## Results for films that contain nickel: mean nearest-neighbour distance and surface energy

For this report I calculated the mean nearest-neighbour distance and surface energy of 13 films that contain nickel with PBE, using the unnamed code, and the results are collected in the table.

| crystal | crystal structure | film | mean nearest-neighbour distance (Å) | surface energy (J/m²) |
|---|---|---|---|---|
| VNiPt(010) | Imm2 | 7.3 Å | 2.5061 | 2.72 |
| NiIrSi2(010) | Pmc2_1 | 17.9 Å | 2.3333 | 2.59 |
| CoNiPt(11-20) | P3m1 | 6.6 Å | 2.4312 | 1.97 |
| Ni2Pd(11-20) | P-3m1 | 5.3 Å | 2.4374 | 1.81 |
| AlNi(11-20) | R-3m | 5.5 Å | 2.4329 | 1.65 |
| NiPdSi2(100) | Pmn2_1 | 8.5 Å | 2.3141 | 1.50 |
| Fe5Ni(11-20) | R-3m | 5.8 Å | 2.3260 | 1.40 |
| Ti2NiSn(100) | Ama2 | 4.6 Å | 2.5054 | 1.25 |
| LiNi2Sn(110) | Heusler | 10.6 Å | 2.5241 | 1.01 |
| Cr2NiTe4(001) | C2/m | 17.9 Å | 2.6420 | 0.85 |
| Cd2Ni3Sn2(001) | C2/m | 4.9 Å | 2.5717 | 0.78 |
| CrNiTe2(11-20) | P-3m1 | 8.0 Å | 2.5881 | 0.45 |
| Rb2NiTe2(010) | Immm | 16.3 Å | 2.9549 | 0.32 |

Of all the crystals in the table, VNiPt(010) has the highest surface energy (2.72 J/m²) and Rb2NiTe2(010) the lowest (0.32 J/m²). As far as I can see, the mean nearest-neighbour distance tends to be smaller where the surface energy is higher, with some exceptions. An example that breaks the pattern is VNiPt(010) compared with Fe5Ni(11-20). Its surface energy (2.72 J/m²) is higher than that of Fe5Ni(11-20) (1.40 J/m²), and still its mean nearest-neighbour distance (2.5061 Å) is larger than the 2.3260 Å of Fe5Ni(11-20). I split the table into the 3 crystals that contain tellurium and the rest. The first group has a mean surface energy of 0.54 J/m², the second one of 1.67 J/m².